In the table that follows, each of 20 point defects in crystals that contain gold is listed with its density of states near the Fermi level, change in volume per atom and distance to the site's neighbours, as calculated in Quantum ESPRESSO 7.5 with PBE.

| crystal | crystal structure | defect | DOS within 0.4 eV of the Fermi level (states/eV per atom) | change in volume (%) | mean distance to neighbours (Å) |
|---|---|---|---|---|---|
| Li2AuGe | F-43m | Ag-doped, cell of 32 atoms | 0.25 | 0.3 | 2.7182 |
| Mg2Zn2AgAu | P-6m2 | Cd-doped, cell of 36 atoms | 0.26 | 1.5 | 2.7482 |
| CuAu5Sn6 | P-3m1 | 20% Pd | 0.39 | -2.6 | 2.8034 |
| CuAu2Pd3Sn6 | P-3m1 | 25% Ga | 0.40 | 0.2 | 2.8197 |
| MgAu | CsCl type | Pd-doped, cell of 32 atoms | 0.28 | -0.7 | 2.8285 |
| Au3Pt3Mo2 | P4mm | 16.7% Zn | 1.46 | -1.1 | 2.8483 |
| CuAu7 | Fm-3m | 14.3% Ni | 0.49 | -5.5 | 2.8483 |
| InCu4Au3Sn4 | P4mm | Pd-doped, cell of 24 atoms | 0.36 | -1.1 | 2.8591 |
| ZnAu3 | Cmce | 8.33% In | 0.29 | 2.2 | 2.9400 |
| In3Au4Sn | Pmm2 | 6.25% Ag | 0.34 | -0.1 | 2.9885 |
| Ti2CuAu | P4mm | 25% Zr | 0.62 | 5.1 | 2.9937 |
| LiCuAu | Imma | 12.5% Al | 0.33 | -0.4 | 3.0683 |
| Zr2Au | I4/mmm | Cd-doped, cell of 27 atoms | 0.73 | 0.6 | 3.0880 |
| Hf2Au | I4/mmm | 5.56% Nb | 0.54 | -0.6 | 3.0885 |
| Zr3HfIn6Au6 | I-42m | 16.7% Sn | 0.58 | 0.2 | 3.1139 |
| InAu | P4/mmm | Hg-doped, cell of 32 atoms | 0.31 | 1.3 | 3.1347 |
| Au2PbP2 | Cmcm | 25% Al | 0.34 | -1.4 | 3.1538 |
| NaAu2 | cubic Laves | Pb-doped, cell of 24 atoms | 0.32 | 0.6 | 3.3588 |
| KAu5 | P6/mmm | Sr-doped, cell of 36 atoms | 0.25 | -0.2 | 3.5494 |
| Tl2Au | I4/mcm | 6.25% Pb | 0.45 | -0.1 | 3.5752 |

If we compare the density of states near the Fermi level with the change in volume per atom, no clear pattern emerges from these crystals.